## The degree of spin polarisation near the Fermi level, maximum atomic spin moment and density of states near the Fermi level of crystals that contain manganese

Listed are 8 crystals that contain manganese with their degree of spin polarisation near the Fermi level, maximum atomic spin moment and density of states near the Fermi level, each calculated with MS2 in GPAW. Before these calculations, the structures were relaxed with PBEsol.

\begin{tabular}{lrrr}
\hline
crystal & degree of spin polarisation (\%) & max. spin moment of an atom (μB) & DOS within 0.2 eV of the Fermi level (states/eV per atom) \\
\hline
MnSi (P2\_13) & 99 & 1.064 & 0.326 \\
MnMo (Cmmm) & 30 & 1.592 & 0.791 \\
MnGaCo2 (Heusler) & 83 & 2.526 & 0.432 \\
Cs2MnTlH6 (Fm-3m) & 99 & 3.397 & 0.128 \\
MnBi (NiAs type) & 6 & 3.526 & 0.428 \\
Cs2MnTlF6 (Fm-3m) & 100 & 3.701 & 0.343 \\
MnGaPt2 (Heusler) & 14 & 3.760 & 0.469 \\
Cs2MnTlCl6 (Fm-3m) & 100 & 3.815 & 0.216 \\
\hline
\end{tabular}

At the extremes of maximum atomic spin moment stand Cs2MnTlCl6 with 3.815 μB and MnSi with 1.064 μB. In this table, the degree of spin polarisation near the Fermi level and the maximum atomic spin moment show no clear connection.